Table of calculated work function and surface energy: films that contain vanadium

Listed below are 14 films that contain vanadium together with their work function and surface energy. Each value comes from a calculation with PBE in VASP 6.6.1.

```
crystal	crystal structure	film	work function (eV)	surface energy (J/m²)
HfVGe(001)	I4/mmm	7.2 Å	3.20	1.8
NbV(100)	Cmmm	4.8 Å	3.60	2.2
ScNb2VB4(010)	Amm2	6.6 Å	3.83	3.1
TaVN(100)	P4/nmm	6.1 Å	3.85	3.0
ScVSi2(100)	Pmn2_1	3.6 Å	4.16	1.7
VWC(100)	Pmn2_1	5.9 Å	4.21	3.5
V2Ga5(100)	P4/mbm	13.5 Å	4.31	1.5
VWN2(10-10)	P-3m1	9.7 Å	4.38	2.1
VCoSi(110)	half-Heusler	11.5 Å	4.41	2.7
VW2Si4Ge2(010)	Fmmm	4.0 Å	4.47	1.9
VFe(110)	CsCl type	6.1 Å	4.55	2.5
CsVAs2Te7(100)	C2	15.9 Å	4.56	0.2
V2B3(001)	Cmcm	10.4 Å	4.74	3.6
VO2(001)	rutile	7.1 Å	4.88	1.2
```

Of the crystals in the table, V2B3(001) has the highest surface energy, at 3.6 J/m², and CsVAs2Te7(100) has the lowest, at 0.2 J/m². Knowing the surface energy of a crystal in this table says little about its work function.